Calculated values of shear modulus, minimum optical phonon frequency, Poisson's ratio and longitudinal speed of sound for 19 crystals that contain zinc are collected in the table. All calculations used PET-OMAD-S and were run in UPET 0.3.1.

```
crystal             structure  shear modulus (GPa)  min. optical phonon at Γ (cm⁻¹)  Poisson's ratio  longitudinal speed of sound (km/s)
VZn3               Cu3Au type                 68.5                           155.89           0.2789                               5.379
Zn2Si            antifluorite                  9.2                           132.84           0.4480                               4.275
KZnF3        cubic perovskite                 36.3                           115.37           0.2960                               5.577
Zn2PdPt                  Pmmm                 64.6                            92.45           0.3291                               4.422
SrZn2As2                P-3m1                 34.8                            69.08           0.2488                               4.307
HfZnCu2Se4                I-4                 16.0                            55.33           0.3906                               3.740
ZnPtGe2                 P-3m1                 12.9                            53.55           0.4282                               3.279
ZnCuSe2                   R3m                 15.9                            51.87           0.3922                               3.977
ZnAl4As4S                 R3m                 35.3                            47.86           0.2779                               5.512
MgZnSe2                  P3m1                 17.7                            47.32           0.3502                               4.256
Mg2Zn3SeS4                R3m                 23.9                            43.13           0.3350                               5.203
MgZnTe2                  P3m1                 15.4                            36.70           0.3324                               3.626
Mg2ZnPbTe4                 Cm                  9.1                            30.33           0.3352                               2.625
Mg2Zn2Te3Se               R3m                 15.3                            29.23           0.3418                               3.716
MgZn2CdTe4                 Pm                 16.3                            27.77           0.3265                               3.478
Zn3Cd3Se5S               P3m1                 19.8                            23.75           0.3446                               3.935
Zn4Te2SeS                P3m1                 25.3                            22.36           0.3030                               4.090
ZnHg3Te4                P-4m2                 14.2                            13.47           0.3489                               2.873
Zn4InAs3               P4/mmm                 14.3                            12.05           0.3640                               3.264
```

VZn3 has the highest minimum optical phonon frequency in the table, at 155.89 cm⁻¹, and Zn4InAs3 the lowest, at 12.05 cm⁻¹. Crystals with a higher minimum optical phonon frequency tend to have a higher longitudinal speed of sound as well. One departure from this trend concerns ZnPtGe2 and Zn4Te2SeS. Although the minimum optical phonon frequency of ZnPtGe2 is higher (53.55 cm⁻¹ versus 22.36 cm⁻¹), its longitudinal speed of sound is lower (3.279 km/s versus 4.090 km/s). Whether every crystal listed here can actually be made is not settled by such calculations, and some are known only on paper.